Calculated volume per atom and density of states near the Fermi level are tabulated for 7 crystals of three elements. Calculations were done with PBEsol in VASP.

| crystal | volume per atom (Å³) | DOS within 0.2 eV of the Fermi level (states/eV per atom) |
|---|---|---|
| CoPdSn4 (P4/mmm) | 20.6 | 0.43 |
| NiIrRu2 (P2/m) | 12.9 | 1.22 |
| Hf2Mo3C5 (R-3m) | 10.9 | 0.43 |
| Li3Ag3Sn2 (Pmm2) | 17.4 | 0.25 |
| Co2PtSi6 (P-3m1) | 13.6 | 0.25 |
| InCuSn2 (P-6m2) | 23.1 | 0.45 |
| Ti3AlNi4 (Im-3m) | 12.8 | 1.17 |

The 3 crystals that contain tin have a mean density of states near the Fermi level of 0.38 states/eV per atom, the others a mean of 0.77 states/eV per atom. Knowing the density of states near the Fermi level of a crystal here says little about its volume per atom.